**The maximum atomic spin moment and maximum gap near the Fermi level of point defects in crystals that contain oxygen**

We calculated the maximum atomic spin moment and maximum gap near the Fermi level of 8 point defects in crystals that contain oxygen with PBE+D3(BJ), using CP2K, and collect the results here. We took the structures as relaxed with LDA and did not relax them again.

| crystal | crystal structure | defect | max. spin moment of an atom (μB) | max. gap near the Fermi level (eV) |
|---|---|---|---|---|
| LuAlO3 | R32 | 16.7% P | 0.8 | 1.767 |
| Si2CO6 | C2 | H interstitial, cell of 37 atoms | 0.8 | 3.128 |
| Ge4SN4O | Cm | N vacancy (site 2 of 2), cell of 29 atoms | 0.3 | 0.927 |
| BaSrS2O6 | Pm | 12.5% Bi | 0.2 | 3.803 |
| MgZnCd2O4 | P3m1 | Cu-doped, cell of 32 atoms | 0.6 | 0.380 |
| SiO2 | P3_121 | H interstitial, cell of 28 atoms | 0.6 | 3.593 |
| AlGa2InO6 | R3 | Pb-doped, cell of 40 atoms | 0.4 | 1.506 |
| CdCu2O4 | I4_1/amd | Cd vacancy, cell of 27 atoms | 0.3 | 0.204 |

The maximum atomic spin moment and the maximum gap near the Fermi level do not show any clear connection across these crystals.